For 11 crystals with the cubic perovskite structure, we calculated the band gaps with PBE+D4, using the unnamed code, and the results are collected in the table below. Unlike the other columns, the mean atomic mass comes from the formula rather than from the calculations.

| crystal | mean atomic mass (u) | band gap (eV) |
|---|---|---|
| KMgF3 | 24.08 | 7.1 |
| RbCaF3 | 36.51 | 6.5 |
| TlCdF3 | 74.76 | 3.8 |
| RbZnF3 | 41.57 | 3.8 |
| LaAlO3 | 42.78 | 3.5 |
| BaZrO3 | 55.31 | 3.2 |
| CsPbCl3 | 89.29 | 2.1 |
| CsPbBr3 | 115.96 | 1.6 |
| CsPbI3 | 144.16 | 1.3 |
| BaSnO3 | 60.81 | 0.7 |
| CsSnI3 | 126.46 | 0.3 |

The values of the band gap span from 0.3 eV, found for CsSnI3, to 7.1 eV, found for KMgF3. There is a broad tendency for the mean atomic mass to be lower in crystals whose band gap is larger. Compare TlCdF3 with BaZrO3. The band gap is larger for TlCdF3 (3.8 eV against 3.2 eV), but the mean atomic mass of TlCdF3 is higher (74.76 u against 55.31 u). The same kind of exception also appears for CsPbCl3 and BaSnO3, where the larger band gap belongs to CsPbCl3 (2.1 eV against 0.7 eV) and yet the mean atomic mass of CsPbCl3 is higher, at 89.29 u compared with 60.81 u for BaSnO3. Averaged over the 4 crystals that contain fluorine, the band gap is 5.3 eV, compared with 1.8 eV for the remaining ones. Going down the group in the series CsPbCl3 2.1 eV, CsPbBr3 1.6 eV, CsPbI3 1.3 eV, each replacement lowers the band gap.